# Density of states near the Fermi level and maximum shift of a host atom for a set of point defects in crystals that contain selenium

The table below lists 8 point defects in crystals that contain selenium with their density of states near the Fermi level and maximum shift of a host atom, all calculated with PBE+D3(BJ) in VASP.

```
crystal    crystal structure                                            defect  DOS within 0.4 eV of the Fermi level (states/eV per atom)  max. shift of a host atom (Å)
VMoSe2S2               P-6m2                      Mo vacancy, cell of 23 atoms                                                       0.65                            0.1
Sc3Se3N                P-62m               Sc-on-Se antisite, cell of 28 atoms                                                       0.45                            2.0
TaWSe2S2               P-6m2                Se-on-S antisite, cell of 24 atoms                                                       0.36                            0.0
TaWMo2Se8               P3m1                 Li interstitial, cell of 37 atoms                                                       0.32                            0.2
TiMoSe2S2               P3m1        S vacancy (next to 3 Ti), cell of 23 atoms                                                       0.29                            0.6
NbW2MoSe8               Pmm2                 Mo interstitial, cell of 25 atoms                                                       0.25                            1.0
Zr2SeS3                 P3m1  Se-on-S antisite (site 3 of 3), cell of 24 atoms                                                       0.23                            0.3
TaW3Se4S4               P3m1         S vacancy (site 3 of 4), cell of 35 atoms                                                       0.21                            0.0
```

The maximum shift of a host atom does not follow the density of states near the Fermi level in any obvious way here. The highest density of states near the Fermi level in the table belongs to the Mo vacancy in VMoSe2S2 (0.65 states/eV per atom), and the lowest to the S vacancy in TaW3Se4S4 (0.21 states/eV per atom).